The table lists the density of states near the Fermi level and Fermi velocity of 8 crystals that contain molybdenum, calculated with rev-vdW-DF2 in CP2K. The calculations start from structures that had already been relaxed with PBE. Mean atomic mass follows from the formula alone and is not a result of the calculations.

| crystal | structure | DOS within 0.2 eV of the Fermi level (states/eV per atom) | mean atomic mass (u) | mean Fermi velocity (×10⁵ m/s) |
|---|---|---|---|---|
| MoP | WC type | 0.4 | 63 | 6.08 |
| TaMoN2 | P-3m1 | 0.4 | 76 | 6.01 |
| NbW2Mo | Imm2 | 0.4 | 139 | 7.56 |
| TaWMo | P3m1 | 0.5 | 154 | 7.18 |
| WMoN2 | Imm2 | 0.5 | 77 | 5.81 |
| NbMoCN | P4/mmm | 0.7 | 54 | 5.14 |
| Ru3Mo | P-6m2 | 1.0 | 100 | 4.76 |
| HfMo | Cmmm | 1.0 | 137 | 5.39 |

No crystal in the table exceeds the Fermi velocity of NbW2Mo, 7.56 ×10⁵ m/s, and none falls below that of Ru3Mo, 4.76 ×10⁵ m/s. For most crystals, the higher the density of states near the Fermi level, the lower the Fermi velocity. TaWMo and TaMoN2 go against this. TaWMo has the higher density of states near the Fermi level (0.5 states/eV per atom against 0.4 states/eV per atom), yet its Fermi velocity, 7.18 ×10⁵ m/s, is higher than that of TaMoN2, 6.01 ×10⁵ m/s. A mean Fermi velocity of 6.85 ×10⁵ m/s holds for the 3 crystals that contain tungsten. The rest average 5.48 ×10⁵ m/s.